Band gap, maximum zone-centre phonon frequency without LO shift, volume per atom and minimum optical phonon frequency of crystals of three elements

For 9 crystals of three elements, band gap, maximum zone-centre phonon frequency without LO shift, volume per atom and minimum optical phonon frequency were calculated with PBE+D3(BJ), using CP2K. The results are collected below.

| crystal | structure | band gap (eV) | max. phonon at Γ, no LO shift (cm⁻¹) | volume per atom (Å³) | min. optical phonon at Γ (cm⁻¹) |
|---|---|---|---|---|---|
| ZnSiN2 | P-6m2 | 0.00 | 714.4 | 11.61 | -227 |
| In4As3P | I-42m | 0.00 | 302.7 | 28.02 | 49 |
| GaInAs2 | P3m1 | 0.00 | 243.5 | 25.91 | 53 |
| NaHgAs | P4/nmm | 0.00 | 183.2 | 23.23 | -38 |
| Ag2HN | R3m | 0.00 | 3103.4 | 13.15 | -391 |
| Hg2SeS | P3m1 | 0.00 | 265.0 | 27.97 | 12 |
| CdSiAs2 | I-42d | 0.58 | 386.2 | 24.04 | 40 |
| ZnCd2Se3 | I-4m2 | 0.68 | 209.0 | 26.83 | -68 |
| LiAsO2 | R-3m | 1.08 | 472.9 | 10.58 | -190 |

The largest volume per atom belongs to In4As3P with 28.02 Å³, the smallest volume per atom to LiAsO2 with 10.58 Å³. A larger volume per atom tends to come with a higher minimum optical phonon frequency. The trend does not always hold. Ag2HN has a larger volume per atom than LiAsO2 (13.15 Å³ against 10.58 Å³), yet its minimum optical phonon frequency is lower: -391 cm⁻¹ compared with -190 cm⁻¹.

Where the table shows a negative phonon frequency, the mode is imaginary and the structure is not stable in this form.